Computed band gap and density for crystals of 5 elements

For 7 crystals of 5 elements, the band gap and density were calculated with mBEEF in VASP and are given in the table. The mean atomic mass is not a result of the calculations but follows from the formula.

| crystal | structure | mean atomic mass (u) | band gap (eV) | density (g/cm³) |
|---|---|---|---|---|
| Ti2MnAl2FePd2 | P-4m2 | 59 | 0.00 | 7.252 |
| BaSrZrPdO6 | F-43m | 52 | 1.74 | 6.407 |
| GaAg2BSe2S2 | C2 | 65 | 1.75 | 5.234 |
| CdCu2SiSe2S2 | Fmm2 | 61 | 1.22 | 4.861 |
| MgZnSi2Sb2As2 | C2 | 67 | 0.91 | 4.391 |
| Na2InH4ClO4 | P4/nmm | 22 | 4.23 | 2.769 |
| Na2BH4ClO4 | P4/nmm | 13 | 5.86 | 2.142 |

As a tendency, the density and the band gap move in opposite directions. BaSrZrPdO6 and MgZnSi2Sb2As2 are one exception to this tendency: BaSrZrPdO6 has the higher density (6.407 g/cm³ against 4.391 g/cm³), yet its band gap is larger (1.74 eV against 0.91 eV). Among these crystals, the band gap is largest for Na2BH4ClO4 (5.86 eV) and smallest for Ti2MnAl2FePd2 (0.00 eV).